The following table gives calculated values for the change in volume per atom, substitution energy and distance to the site's neighbours of 10 titanium-doped crystals. All values come from MACE-MPA-0 calculations performed in MACE 0.3.16.

| crystal | crystal structure | defect | change in volume (%) | substitution energy (eV) | mean distance to neighbours (Å) |
|---|---|---|---|---|---|
| LuTaO4 | P2/c | Ti-doped, cell of 24 atoms | −0.8 | 1.416 | 2.0193 |
| Pd | fcc | Ti-doped, cell of 27 atoms | −0.5 | −3.062 | 2.7591 |
| Ta2VC3 | Immm | Ti-doped, cell of 30 atoms | −0.8 | −0.919 | 2.1829 |
| HfV2 | cubic Laves | Ti-doped, cell of 24 atoms | 1.2 | 0.156 | 2.7099 |
| ZrO2 | P4_2/nmc | Ti-doped, cell of 24 atoms | −2.3 | 1.207 | 1.8930 |
| Sc4C3 | I-43d | Ti-doped, cell of 56 atoms | −0.6 | −0.301 | 2.1063 |
| Ga2Te3 | I4_1md | Ti-doped, cell of 30 atoms | 0.8 | −0.182 | 2.7335 |
| ZrNbC2 | R-3m | Ti-doped, cell of 28 atoms | −0.5 | −0.448 | 2.2439 |
| ScAl2Ga3As6 | P31m | Ti-doped, cell of 36 atoms | 0.1 | 0.370 | 2.4840 |
| NbIr | P4/mmm | Ti-doped, cell of 32 atoms | −0.5 | −0.414 | 2.8242 |

A larger distance to the site's neighbours is usually accompanied by a larger change in volume per atom in this table. An exception is Ti-doped NbIr compared with Ti-doped HfV2. Its distance to the site's neighbours is larger: 2.8242 Å versus 2.7099 Å. Its change in volume per atom is smaller: −0.5 % versus 1.2 %. The same irregularity appears in the comparison of Ti-doped Pd with Ti-doped ScAl2Ga3As6, where Ti-doped Pd combines the larger distance to the site's neighbours (2.7591 Å, against 2.4840 Å) with a change in volume per atom that is smaller (−0.5 %, against 0.1 %).

All defects considered are neutral, with energies given for atoms exchanged with the pure elements.